**Table of crystals that contain silver with their bulk modulus, longitudinal speed of sound and refractive index**

Each row of the table belongs to one of 13 crystals that contain silver and shows its bulk modulus, longitudinal speed of sound and refractive index, as VASP calculates them with PBEsol.

```json
[
  {"crystal": "ScAl2Ag3O6 (C2/m)", "bulk modulus (GPa)": 157, "longitudinal speed of sound (km/s)": 6.1, "long-wavelength refractive index": 2.472},
  {"crystal": "AlAgS2 (I-42d)", "bulk modulus (GPa)": 75, "longitudinal speed of sound (km/s)": 5.1, "long-wavelength refractive index": 2.471},
  {"crystal": "ZnAlCdAgS4 (I-4)", "bulk modulus (GPa)": 72, "longitudinal speed of sound (km/s)": 4.9, "long-wavelength refractive index": 2.484},
  {"crystal": "ScGaAg2S4 (I-42m)", "bulk modulus (GPa)": 70, "longitudinal speed of sound (km/s)": 4.4, "long-wavelength refractive index": 2.662},
  {"crystal": "Mg2AlAgS4 (I-42m)", "bulk modulus (GPa)": 65, "longitudinal speed of sound (km/s)": 5.5, "long-wavelength refractive index": 2.235},
  {"crystal": "Ba2CuAgO3 (Cm)", "bulk modulus (GPa)": 48, "longitudinal speed of sound (km/s)": 3.6, "long-wavelength refractive index": 2.164},
  {"crystal": "Cs2InAgF6 (Fm-3m)", "bulk modulus (GPa)": 48, "longitudinal speed of sound (km/s)": 3.5, "long-wavelength refractive index": 1.656},
  {"crystal": "KAg3Cl4 (Pm-3m)", "bulk modulus (GPa)": 43, "longitudinal speed of sound (km/s)": 3.5, "long-wavelength refractive index": 2.146},
  {"crystal": "KAg2Cl3 (Immm)", "bulk modulus (GPa)": 35, "longitudinal speed of sound (km/s)": 3.2, "long-wavelength refractive index": 2.023},
  {"crystal": "KAgBr2 (P4/mmm)", "bulk modulus (GPa)": 28, "longitudinal speed of sound (km/s)": 3.0, "long-wavelength refractive index": 2.097},
  {"crystal": "Cs2TiAg2Se4 (P4_2/mcm)", "bulk modulus (GPa)": 26, "longitudinal speed of sound (km/s)": 2.9, "long-wavelength refractive index": 2.381},
  {"crystal": "NbAg3Te3Se (R3m)", "bulk modulus (GPa)": 25, "longitudinal speed of sound (km/s)": 2.6, "long-wavelength refractive index": 2.754},
  {"crystal": "Rb3AgCl4 (Pm-3m)", "bulk modulus (GPa)": 21, "longitudinal speed of sound (km/s)": 3.1, "long-wavelength refractive index": 1.737}
]
```

Of all entries, ScAl2Ag3O6 has the highest bulk modulus, at 157 GPa, and Rb3AgCl4 the lowest bulk modulus, at 21 GPa. As a rule, the longitudinal speed of sound is higher where the bulk modulus is higher. ZnAlCdAgS4 runs against this tendency: its bulk modulus is higher than that of Mg2AlAgS4 (72 GPa against 65 GPa), yet its longitudinal speed of sound is lower (4.9 km/s against 5.5 km/s). The 4 crystals that contain aluminium have a mean bulk modulus of 92 GPa, the others a mean of 38 GPa.